### Volume per atom and band gap of crystals that contain sodium

I calculated the volume per atom and band gap of 20 crystals that contain sodium with WC in GPAW 26.7.0, and the table below lists the results.

\begin{tabular}{lrr}
\hline
crystal & volume per atom (Å³) & band gap (eV) \\
\hline
Na2TaNbO6 (R3) & 11.919 & 2.698 \\
NaTaO3 (R3c) & 11.931 & 2.694 \\
NaNbO3 (cubic perovskite) & 12.209 & 1.637 \\
NaF (rock salt) & 12.539 & 6.237 \\
NaH (rock salt) & 13.839 & 3.659 \\
NaN3 (C2/m) & 14.578 & 3.995 \\
K3NaSe2O6 (P-3) & 17.189 & 4.305 \\
K3NaTeSeO6 (P3) & 17.709 & 3.885 \\
K3NaTe2O6 (P-3) & 18.096 & 3.527 \\
Cs2NaYF6 (Fm-3m) & 18.278 & 7.138 \\
NaCSN (R3m) & 19.746 & 3.728 \\
Na4Br2O (I4/mmm) & 21.604 & 2.014 \\
Na3Au (Fm-3m) & 23.903 & 0.000 \\
NaMgSb (P4/nmm) & 27.139 & 1.064 \\
NaGa2TlTe4 (I422) & 28.437 & 0.770 \\
Na3Cd (Fm-3m) & 28.750 & 0.000 \\
Na2PtSi2 (P-3m1) & 28.793 & 0.000 \\
NaGa2AgTe4 (I-4) & 31.715 & 0.696 \\
NaBi2 (cubic Laves) & 33.663 & 0.000 \\
Na3P (ReO3 type) & 41.113 & 0.316 \\
\hline
\end{tabular}

On the whole the volume per atom falls as the band gap rises, with some exceptions. One exception is Cs2NaYF6: its band gap is larger than that of Na2TaNbO6 (7.138 eV against 2.698 eV), yet its volume per atom is larger (18.278 Å³ against 11.919 Å³). NaCSN and NaNbO3 likewise do not fit. I get a larger band gap for NaCSN (3.728 eV) than for NaNbO3 (1.637 eV), and still the volume per atom of NaCSN (19.746 Å³) is larger than that of NaNbO3 (12.209 Å³).

Keep in mind that WC band gaps generally come out below the measured ones.